## Crystals that contain oxygen: density and electronic permittivity

In this experiment the density and electronic permittivity of 11 crystals that contain oxygen were computed with PBEsol, and VASP 6.6.1 was used for all runs. The table collects the results.

```
crystal    structure  density (g/cm³)  electronic relative permittivity
SiO2              Cc              2.1                              2.21
Ti2GeO6         C222              2.6                              3.23
RbNaI2O8        R-3m              3.9                              2.78
NaAgH2O2    P2_12_12              4.3                              4.09
MgGeO3           R32              5.0                              3.81
CdAl2O4       spinel              5.2                              3.75
GaHO2           Pnma              5.2                              3.79
YGaO3           R-3c              6.3                              4.64
HfTiSn2O6       Amm2              7.0                              6.74
NaLiLu2O4      I-4m2              7.7                              3.74
BaSn2PbO6       Amm2              8.1                              5.31
```

Crystals with a higher density tend to have a higher electronic permittivity as well. The density of NaLiLu2O4 is higher than that of NaAgH2O2, 7.7 g/cm³ compared with 4.3 g/cm³, and still its electronic permittivity is lower: 3.74 for NaLiLu2O4, 4.09 for NaAgH2O2. In the density column, the top value is found for BaSn2PbO6 and the bottom value for SiO2, 8.1 g/cm³ and 2.1 g/cm³ respectively.